Here you will find 20 aluminium vacancies, each with its outward shift of the neighbours and maximum shift of a host atom as calculated in LAMMPS at the MEAM level.

```
crystal	crystal structure	defect	mean outward shift of neighbours (Å)	max. shift of a host atom (Å)
Ti4Al11Ni	P4mm	Al vacancy (site 7 of 7), cell of 31 atoms	0.004	0.074
AlCo	CsCl type	Al vacancy, cell of 31 atoms	0.170	0.170
Mg7Al	P-6m2	Al vacancy, cell of 47 atoms	0.032	0.044
Al5Ni2	C2/m	Al vacancy (next to 10 Al and 2 Ni), cell of 27 atoms	-0.019	0.049
AlPt	CsCl type	Al vacancy, cell of 31 atoms	-0.028	0.045
Al2Pt	antifluorite	Al vacancy, cell of 23 atoms	-0.188	0.188
TiAl2	Cmmm	Al vacancy (site 3 of 3), cell of 35 atoms	-0.015	0.104
AlN	zinc blende	Al vacancy, cell of 31 atoms	0.279	0.279
Al3Ni	Cmmm	Al vacancy (next to 8 Al and 4 Ni), cell of 31 atoms	-0.153	1.336
AlFe	CsCl type	Al vacancy, cell of 31 atoms	-0.012	0.052
Al2Ni	P-3m1	Al vacancy, cell of 26 atoms	-0.029	0.087
Al3Ni2	P-3m1	Al vacancy (6-fold site), cell of 29 atoms	0.112	0.114
Ti2AlN3	C2/m	Al vacancy, cell of 35 atoms	0.058	0.179
TiAlNi2	Heusler	Al vacancy, cell of 31 atoms	-0.243	0.243
Al	hcp	Al vacancy, cell of 47 atoms	-0.019	0.034
Ti3AlN4	P-43m	Al vacancy, cell of 31 atoms	0.581	0.581
AlFe3	Fm-3m	Al vacancy, cell of 31 atoms	-0.089	0.089
MgAl2	I4/mmm	Al vacancy, cell of 26 atoms	-0.011	0.067
Al3Pt2	P-3m1	Al vacancy (11-fold site), −0.8% biaxial strain in the (0001) plane, cell of 44 atoms	-0.016	0.383
TiAl3	C2/m	Al vacancy (next to 12 Al), cell of 23 atoms	-0.011	0.046
```

The maximum shift of a host atom ranges from 0.034 Å for the Al vacancy in Al up to 1.336 Å for the Al vacancy in Al3Ni. Knowing the maximum shift of a host atom of a crystal in this table tells you little about its outward shift of the neighbours.